**Crystals that contain scandium: longitudinal speed of sound, shear modulus and elastic constant C12**

We calculate the longitudinal speed of sound, shear modulus and elastic constant C12 of 11 crystals that contain scandium with MACE-MPA-0, using MACE, and collect the results in the table below.

| crystal | longitudinal speed of sound (km/s) | shear modulus (GPa) | C12 (GPa) |
|---|---|---|---|
| La3ScO6 (R3) | 5.42 | 43.63 | 76.9 |
| ScFe2BiO6 (R3) | 5.71 | 54.26 | 123.3 |
| Sc4O (Pm-3m) | 6.27 | 44.97 | 59.4 |
| LaSc2TiO6 (R3) | 6.41 | 50.09 | 120.5 |
| CuScO2 (R-3m) | 6.61 | 42.53 | 76.8 |
| ScHfTaO6 (P4_2nm) | 6.66 | 97.13 | 175.1 |
| LuScAl2O6 (R3) | 7.30 | 89.77 | 151.6 |
| ScC (rock salt) | 7.54 | 51.30 | 79.3 |
| Sc3InO6 (R-3) | 7.54 | 75.74 | 133.3 |
| Sc2N (I4_1/amd) | 7.75 | 78.58 | 64.5 |
| Y2ScAlN4 (R3m) | 7.96 | 104.94 | 131.2 |

- Of all crystals in the table, ScHfTaO6 has the highest elastic constant C12 (175.1 GPa) and Sc4O the lowest (59.4 GPa).
- Crystals with a higher shear modulus mostly have a higher elastic constant C12 as well.
- Compare Sc2N with LaSc2TiO6: Sc2N has the higher shear modulus, 78.58 GPa against 50.09 GPa, while its elastic constant C12 of 64.5 GPa is lower than the 120.5 GPa of LaSc2TiO6.